Crystals that contain mercury: calculated mean nearest-neighbour distance and density

For 9 crystals that contain mercury we calculated the mean nearest-neighbour distance and density with PBEsol+D3, using GPAW 26.7.0, and the results are collected in the table below. Unlike the other columns, the mean atomic mass comes straight from the chemical formula and was not calculated.

| crystal | mean atomic mass (u) | mean nearest-neighbour distance (Å) | density (g/cm³) |
|---|---|---|---|
| Al2HgS4 (spinel) | 54.68 | 2.420 | 4.784 |
| HgHF (P4/nmm) | 73.53 | 2.226 | 10.330 |
| ZnHgSe2 (Cm) | 105.98 | 2.471 | 7.141 |
| HgS (zinc blende) | 116.33 | 2.524 | 7.805 |
| Hg2TeS (P3m1) | 140.21 | 2.589 | 8.057 |
| Hg2TeS (P-4m2) | 140.21 | 2.610 | 8.071 |
| Hg4Te2SeS (P-42m) | 146.07 | 2.621 | 8.161 |
| Hg2AsI (R3m) | 150.75 | 2.661 | 7.778 |
| HgTe (zinc blende) | 164.09 | 2.789 | 8.162 |

On the whole, crystals with a higher mean atomic mass also tend to have a larger mean nearest-neighbour distance, although the trend is not without exceptions. HgHF and Al2HgS4 run against this tendency. Although the mean atomic mass of HgHF is higher, 73.53 u as against 54.68 u, its mean nearest-neighbour distance (2.226 Å) is smaller than that of Al2HgS4 (2.420 Å). The mean nearest-neighbour distance is largest for HgTe (2.789 Å) and smallest for HgHF (2.226 Å).